## Computed density and mean nearest-neighbour distance in crystals of space group Cmcm that contain germanium

Shown below are 6 crystals of space group Cmcm that contain germanium with their density and mean nearest-neighbour distance. All values were calculated with r2SCAN using VASP.

```
crystal    density (g/cm³)  mean nearest-neighbour distance (Å)
Si3Ge                 3.15                                2.361
Sc3Co2Ge3             5.99                                2.509
TiGe2                 6.65                                2.603
LaCoGe2               7.44                                2.542
WSiGe                11.06                                2.624
Pt3SiGe              14.69                                2.550
```

- The mean nearest-neighbour distance ranges from 2.361 Å for Si3Ge to 2.624 Å for WSiGe.
- On the whole, the density and the mean nearest-neighbour distance rise together: where the density is higher, the mean nearest-neighbour distance is mostly larger too.
- The trend does not hold everywhere. Compared with TiGe2, LaCoGe2 has a higher density (7.44 g/cm³ against 6.65 g/cm³), but its mean nearest-neighbour distance is smaller (2.542 Å against 2.603 Å).